## Table of band gaps for crystals of space group I-4m2

The band gaps in this table rest on calculations with LAK in VASP 6.6.1 and cover 9 crystals of space group I-4m2. A separate method, PBE, supplies the relaxed crystal structures used here. The mean atomic mass listed here derives from the formula and needs no calculation.

| crystal | band gap (eV) | mean atomic mass (u) |
|---|---|---|
| In3Sb2As | 0.000 | 110.5 |
| ZrHfSiGeO8 | 5.452 | 41.5 |
| TiNbO4 | 0.000 | 34.1 |
| In3Sb2P | 0.188 | 103.2 |
| Zn3Te2S | 1.724 | 80.6 |
| Si4SnC5 | 1.873 | 29.1 |
| Hg3Te2S | 0.000 | 148.2 |
| NbSi4C5 | 0.000 | 26.5 |
| Cd3Te2S | 1.130 | 104.1 |

The table reveals no clear link between the band gap and the mean atomic mass. Averaged over the 3 crystals that contain silicon, the band gap is 2.442 eV. The remaining crystals average 0.507 eV.